Below are PBEsol results for 8 films that contain aluminium. The calculations were run in Quantum ESPRESSO 7.5 and give the minimum direct gap, surface energy and ionisation energy of each crystal.

\begin{tabular}{lrrrrr}
\hline
crystal & crystal structure & film & minimum direct gap (eV) & surface energy (J/m²) & ionisation energy (eV) \\
\hline
AlCuTe2(11-20) & P3m1 & 8.5 Å & 1.1 & 0.2 & 5.186 \\
AlB3PN3(010) & Cm & 4.2 Å & 0.7 & 1.4 & 5.335 \\
AlGaInAs3(010) & Cm & 4.1 Å & 1.7 & 0.6 & 5.319 \\
Al2O3(11-20) & R3m & 4.5 Å & 3.1 & 1.6 & 6.435 \\
Al3Ga2As2P3(010) & Cm & 7.8 Å & 1.4 & 0.9 & 5.443 \\
Al3InN4(010) & Cm & 6.4 Å & 1.8 & 1.9 & 5.656 \\
AlSb(110) & zinc blende & 13.1 Å & 1.2 & 0.6 & 4.860 \\
GaAlN2(100) & Pmn2\_1 & 9.4 Å & 2.4 & 2.1 & 5.928 \\
\hline
\end{tabular}

In this table, surface energy and ionisation energy mostly rise together. A few crystals may depart from this. AlB3PN3(010) and Al3Ga2As2P3(010) run against this trend. AlB3PN3(010) has the higher surface energy (1.4 J/m² against 0.9 J/m²). Yet its ionisation energy is lower, at 5.335 eV against 5.443 eV. The mean surface energy is 1.8 J/m² for the 3 crystals that contain nitrogen. It is 0.8 J/m² for all other crystals listed.